Results for crystals of space group Cm: band gaps

For 11 crystals of space group Cm, the band gaps were calculated with the unnamed plane-wave code at the r2SCAN+D3(BJ)-ATM level. The results are given in the table. The crystal structures had been relaxed beforehand with PBE+D3(BJ). Unlike the other quantities, the mean atomic mass follows from the composition alone and was not obtained from the calculations.

| crystal | mean atomic mass (u) | band gap (eV) |
|---|---|---|
| TaNbWSe6 | 104 | 0.00 |
| HfSnSe2S2 | 87 | 0.93 |
| AsP3H16F4 | 11 | 5.78 |
| As3PH16F4 | 14 | 5.65 |
| NbWSe2S2 | 83 | 0.00 |
| Ta2Mo2Te3S5 | 91 | 0.00 |
| NbW2Se3S3 | 88 | 0.00 |
| Hf2Sn2Se3S5 | 83 | 1.06 |
| Sn4Se5S3 | 80 | 0.91 |
| Hf3Se5S | 107 | 0.68 |
| ZrHfTe2Se2 | 114 | 0.00 |

A larger band gap is, in most cases, accompanied by a lower mean atomic mass. Not every pair fits. For Hf3Se5S the band gap is 0.68 eV and the mean atomic mass is 107 u. For NbWSe2S2 they are 0.00 eV and 83 u. The mean atomic mass of Hf3Se5S is higher, although its band gap is larger. The mean band gap is 0.45 eV for the 8 crystals that contain selenium and 3.81 eV for those that do not.